## Calculated maximum atomic spin moment and formation energy for crystals of three elements

The maximum atomic spin moment and formation energy tabulated here were calculated for 14 crystals of three elements. The calculations used PBE and were run in VASP 6.6.1. The mean atomic mass listed here requires no calculation beyond averaging the atomic masses in the formula.

| crystal | structure | max. spin moment of an atom (μB) | formation energy (eV/atom) | mean atomic mass (u) |
|---|---|---|---|---|
| LaCoP4 | Pbam | 0.00 | -0.53 | 54 |
| Ta4NiSi | P4/mcc | 0.00 | -0.41 | 135 |
| V3Ni2Si | Fd-3m | 0.00 | -0.30 | 50 |
| TaVCo | Amm2 | 0.00 | -0.22 | 97 |
| MnNi2Pt | Pmm2 | 3.48 | -0.22 | 92 |
| HfTaMn4 | P6_3/mmc | 0.04 | -0.21 | 97 |
| Hf9V4As | P6_3/mmc | 0.00 | -0.15 | 135 |
| KNi4Sn2 | I4/mcm | 0.00 | -0.09 | 73 |
| Cr4Al13Ga4 | F-43m | 0.25 | -0.06 | 40 |
| FeCo6Mo6 | R-3m | 2.17 | -0.04 | 76 |
| FeRe3As10 | P-1 | 0.95 | -0.03 | 97 |
| CsFe2Pb9 | P6/mmm | 2.47 | 0.12 | 176 |
| Nb2Co3Ag | R-3m | 1.31 | 0.18 | 78 |
| Mn5Zn5B2 | C2 | 3.34 | 0.29 | 52 |

On balance, a higher formation energy goes with a larger maximum atomic spin moment in this set. FeRe3As10 and MnNi2Pt illustrate an exception: the formation energy of FeRe3As10 (-0.03 eV/atom) is higher than that of MnNi2Pt (-0.22 eV/atom), but the maximum atomic spin moment of FeRe3As10 (0.95 μB) is smaller than that of MnNi2Pt (3.48 μB).